**A table of elastic constant C44, maximum zone-centre phonon frequency without LO shift and transverse speed of sound for crystals of space group R3 that contain oxygen**

Here are the elastic constant C44, maximum zone-centre phonon frequency without LO shift and transverse speed of sound I calculated for 13 crystals of space group R3 that contain oxygen, using PBE as implemented in VASP.

\begin{tabular}{lrrr}
\hline
crystal & C44 (GPa) & max. phonon at Γ, no LO shift (cm⁻¹) & transverse speed of sound (km/s) \\
\hline
ZnCdSn2O6 & 20.4 & 579.54 & 2.4 \\
Ni2PtTeO6 & 60.6 & 534.03 & 2.5 \\
LiTa2AgO6 & 49.0 & 883.77 & 2.7 \\
NaLiBi2O6 & 68.5 & 581.65 & 2.9 \\
Lu2AlGaO6 & 75.5 & 658.57 & 3.1 \\
Li2PbTeO6 & 69.1 & 664.01 & 3.1 \\
Sc2AlBiO6 & 65.2 & 630.19 & 3.4 \\
Ti2GaCuO6 & 40.3 & 666.58 & 3.4 \\
Mg2HfGeO6 & 77.9 & 671.57 & 3.6 \\
LaSc3O6 & 64.3 & 633.48 & 3.8 \\
Li2SnTeO6 & 98.7 & 720.83 & 4.0 \\
Mg2ZrGeO6 & 72.9 & 656.87 & 4.0 \\
LiNbTeO6 & 116.4 & 845.16 & 4.3 \\
\hline
\end{tabular}

No crystal in the table has a transverse speed of sound above that of LiNbTeO6, which is 4.3 km/s, or below that of ZnCdSn2O6, which is 2.4 km/s. The transverse speed of sound and the elastic constant C44 broadly go together here, so that a higher transverse speed of sound usually comes with a higher elastic constant C44. An example that does not follow the pattern is LaSc3O6, whose transverse speed of sound of 3.8 km/s exceeds the 3.1 km/s of Lu2AlGaO6, while the elastic constant C44 of LaSc3O6 (64.3 GPa) is lower than that of Lu2AlGaO6 (75.5 GPa).